Results for point defects in crystals that contain titanium: change in volume per atom and distance to the site's neighbours

For 10 point defects in crystals that contain titanium, the change in volume per atom and distance to the site's neighbours were calculated with PET-OMat-S using UPET and are given below.

```
crystal    crystal structure                      defect  change in volume (%)  mean distance to neighbours (Å)
BaTiAl2O6                R-3  Ni-doped, cell of 40 atoms                  0.34                            2.076
Ti3WCN                  Imm2                    12.5% Mo                  0.02                            2.086
ZrTiInC                P-6m2                     12.5% V                 −0.72                            2.093
ZrHfTi2N4              I-4m2   V-doped, cell of 32 atoms                 −0.29                            2.206
Hf2TiVN4                Cmmm                    12.5% Zr                  0.23                            2.227
HfTi3N2                 Amm2                    8.33% Sn                  2.88                            2.427
TiSe               NiAs type  Zr-doped, cell of 36 atoms                  1.09                            2.674
TiSi2                   Cmcm                       5% Ga                  0.57                            2.797
TiAlCo4                F-43m  In-doped, cell of 24 atoms                  1.88                            2.837
Ti                       hcp  Cd-doped, cell of 36 atoms                  0.61                            2.950
```

Crystals with a larger change in volume per atom tend to have a larger distance to the site's neighbours as well. Compared with V-doped ZrHfTi2N4, Ni-doped BaTiAl2O6 has a larger change in volume per atom, 0.34 % against −0.29 %, and nevertheless a smaller distance to the site's neighbours, 2.076 Å against 2.206 Å. At the extremes of distance to the site's neighbours lie Cd-doped Ti, with 2.950 Å, and Ni-doped BaTiAl2O6, with 2.076 Å.